### Calculated density, shear modulus, maximum zone-centre phonon frequency without LO shift and Debye temperature for crystals that contain tellurium

Calculations with PET-OMat-S in UPET 0.3.1 gave the density, shear modulus, maximum zone-centre phonon frequency without LO shift and Debye temperature of 16 crystals that contain tellurium, which are collected in the table.

| crystal | structure | density (g/cm³) | shear modulus (GPa) | max. phonon at Γ, no LO shift (cm⁻¹) | elastic Debye temperature (K) |
|---|---|---|---|---|---|
| GeTeO4 | Cmmm | 5.953 | 74.17 | 631.9 | 508.8 |
| W2TeS6O3 | Cmmm | 4.351 | 43.91 | 616.5 | 367.0 |
| Al4TeSeS2 | Pm | 2.910 | 15.01 | 444.5 | 251.8 |
| ScCuTeS | Pmm2 | 5.018 | 22.19 | 377.4 | 247.0 |
| Mg4ZnTe3S2 | R3m | 3.527 | 15.67 | 357.9 | 229.9 |
| Zn2AlAuTe4 | I-42m | 5.946 | 19.40 | 299.0 | 193.1 |
| Mg2Hg2TeSe3 | R3m | 5.532 | 13.38 | 294.6 | 166.4 |
| Mg2TeSe | R3m | 3.462 | 13.15 | 287.5 | 208.5 |
| MgZn4Te2Se3 | R3m | 4.835 | 20.60 | 273.7 | 229.9 |
| Cd2TeS | P3m1 | 5.142 | 13.63 | 240.0 | 173.5 |
| Ta3Te5Se | Cm | 9.081 | 41.26 | 225.8 | 237.0 |
| HfPdTe4 | P-3m1 | 7.596 | 12.83 | 189.8 | 140.1 |
| Ge6Te5Se | Cm | 5.765 | 18.88 | 184.9 | 197.4 |
| MnCoTe2 | P-3m1 | 7.680 | 29.57 | 173.9 | 239.3 |
| Pb3TeSeS | P3m1 | 7.755 | 21.36 | 173.0 | 175.9 |
| Hg5Te4S | I4/mmm | 9.154 | 15.34 | 153.3 | 142.4 |

The data show that a higher shear modulus is usually found alongside a higher Debye temperature. Against the tendency, Al4TeSeS2 shows a higher Debye temperature than Pb3TeSeS (251.8 K against 175.9 K) together with a lower shear modulus (15.01 GPa against 21.36 GPa).